Table of volumes per atom for crystals that contain cerium

The following table covers 10 crystals that contain cerium. The volumes per atom given there were calculated in SevenNet 0.13.0 with SevenNet-0. I should add that the mean atomic mass comes from the formula, not from the calculations.

```
crystal               volume per atom (Å³)  mean atomic mass (u)
CeB6 (Pm-3m)                          10.0                  29.3
CeGeO4 (I4_1/a)                       12.4                  46.1
SrCeCuO4 (I4mm)                       13.2                  50.8
CeIn2PbO6 (R32)                       14.4                  67.3
CeGaNi2As (I4mm)                      16.8                  80.4
Ce2SO2 (P-3m1)                        18.3                  68.9
CeSeO (half-Heusler)                  20.6                  78.4
Ce2InO2 (I4/mmm)                      21.1                  85.4
LaCeCu2Sn2 (P-3m1)                    24.0                 107.3
CeWPb2S6 (P4/mmm)                     26.2                  93.1
```

The mean atomic mass and the volume per atom tend to rise together: crystals with a higher mean atomic mass mostly show a larger volume per atom. This does not hold for CeGaNi2As and Ce2SO2. The mean atomic mass of CeGaNi2As is higher, at 80.4 u against 68.9 u, but its volume per atom is smaller, at 16.8 Å³ against 18.3 Å³. The volume per atom ranges from 10.0 Å³ for CeB6 to 26.2 Å³ for CeWPb2S6.